### The elastic constant C44, elastic constant C12 and lattice parameter a of crystals with the rock-salt structure that contain tellurium

The table summarizes PBEsol results from GPAW 26.7.0 for the elastic constant C44, elastic constant C12 and lattice parameter a of 7 crystals with the rock-salt structure that contain tellurium.

```
crystal  C44 (GPa)  C12 (GPa)   a (Å)
ScTe          14.7         17  5.7952
GaTe          16.2         32  5.7996
MgTe          30.6         25  5.9023
LuTe           2.9         15  5.9474
YTe            8.2         15  6.0713
CaTe          18.5         14  6.2975
LaTe           7.7         13  6.3849
```

The highest elastic constant C12 in the table belongs to GaTe (32 GPa), and the lowest to LaTe (13 GPa). In this set the elastic constant C12 and the lattice parameter a pull in opposite directions: where the elastic constant C12 is higher, the lattice parameter a is mostly smaller. Not every crystal follows this pattern. Compare GaTe and ScTe, whose elastic constant C12 values are 32 GPa and 17 GPa, respectively. Although the elastic constant C12 of GaTe is higher, its lattice parameter a (5.7996 Å) is larger than that of ScTe (5.7952 Å). The series ScTe 17 GPa, YTe 15 GPa, LaTe 13 GPa shows the elastic constant C12 dropping steadily as one element moves down its group.